## Results for crystals that contain germanium: density, mean nearest-neighbour distance and formation energy

The table below holds the density, mean nearest-neighbour distance and formation energy of 12 crystals that contain germanium, obtained from PBEsol calculations performed in Quantum ESPRESSO.

```
crystal                     density (g/cm³)  mean nearest-neighbour distance (Å)  formation energy (eV/atom)
Si5Ge2C3 (I-4m2)                       3.88                               2.0126                      0.2072
RbGeBr3 (cubic perovskite)             4.13                               2.9394                     −1.2208
Ca2Pd2Ge (Fdd2)                        5.80                               2.6940                     −0.7903
Zr3GeO8 (I-42m)                        6.04                               1.9453                     −3.1061
SiGePbC (I2_12_12_1)                   7.04                               2.1527                      0.5807
LaNbGe3 (P6_3/mmc)                     7.39                               2.6919                     −0.6710
Si2GePb3C6 (P31m)                      8.01                               1.9838                      0.9004
HfGeO4 (P-4m2)                         8.41                               1.9370                     −2.4374
NiGe (R-3m)                            8.54                               2.4740                     −0.1398
Ni5Pd3Si2Ge2 (P3m1)                    9.06                               2.3913                     −0.4294
NiRuGe2 (P2_1)                         9.58                               2.4217                     −0.3281
PdRuGe (half-Heusler)                  9.94                               2.4774                     −0.1346
```

The data give no clear link between the density and the formation energy. HfGeO4 (density 8.41 g/cm³, formation energy −2.4374 eV/atom) and NiGe (density 8.54 g/cm³, formation energy −0.1398 eV/atom) match in density but not in formation energy. The mean formation energy is 0.5628 eV/atom among the 3 crystals that contain carbon and −1.0286 eV/atom among the others. Among these crystals, the formation energy of Si2GePb3C6 is highest, at 0.9004 eV/atom. That of Zr3GeO8 is lowest, at −3.1061 eV/atom.